Crystals that contain gold: volume per atom and density

For 14 crystals that contain gold, the volume per atom and density were calculated with PBEsol. The calculations were done in VASP. The table shows the results. The calculations did not produce the mean atomic mass. It was worked out from the formula.

```
crystal,structure,volume per atom (Å³),mean atomic mass (u),density (g/cm³)
AuSi2P3,Imm2,18.92,57.7,5.1
Ni7Au,Fm-3m,11.28,76.0,11.2
LaScAu2O4,C2/m,16.20,80.2,8.2
LaAl3Au,I4mm,20.44,83.4,6.8
Sr3Ca3Zn2Au2,Amm2,29.55,90.8,5.1
KAuSe,Cmcm,29.26,105.0,6.0
GaAuHg2Se3S,Cm,25.44,117.1,7.6
InCuAg2Au,R3m,16.91,118.2,11.6
Nb3Au,Pm-3n,17.50,118.9,11.3
K3Au3Sb2,R-3m,29.46,119.0,6.7
BaAu2S2,I4/mmm,21.34,119.1,9.3
InAg3Au,R3m,17.88,127.1,11.8
GaAu2Sn2Bi,P-4m2,24.22,151.7,10.4
MnAu4,I4/m,16.36,168.6,17.1
```

- The columns for volume per atom and density show a trend. The density mostly decreases as the volume per atom increases.
- Comparing GaAuHg2Se3S and AuSi2P3 shows an exception. The volume per atom is larger for GaAuHg2Se3S (25.44 Å³) than for AuSi2P3 (18.92 Å³). The density, however, is higher for GaAuHg2Se3S (7.6 g/cm³) than for AuSi2P3 (5.1 g/cm³).
- Density is the mean atomic mass over the volume per atom. For GaAuHg2Se3S, the volume per atom is larger than for AuSi2P3. However, the mean atomic mass of GaAuHg2Se3S is 117.1 u, while that of AuSi2P3 is only 57.7 u. This higher mass makes GaAuHg2Se3S the denser of the two.
- The tendency also fails for InAg3Au and LaScAu2O4. InAg3Au has a volume per atom of 17.88 Å³, while LaScAu2O4 has 16.20 Å³. So InAg3Au has the larger volume per atom. Its density is higher, though, with 11.8 g/cm³ against 8.2 g/cm³ for LaScAu2O4.
- Why is InAg3Au denser than LaScAu2O4, even with its larger volume per atom? The answer lies in the atomic masses. On average the atoms of InAg3Au weigh 127.1 u. Those of LaScAu2O4 weigh 80.2 u. The heavier atoms outweigh the extra volume.
- Among these crystals, the volume per atom is largest for Sr3Ca3Zn2Au2, with 29.55 Å³. It is smallest for Ni7Au, with 11.28 Å³.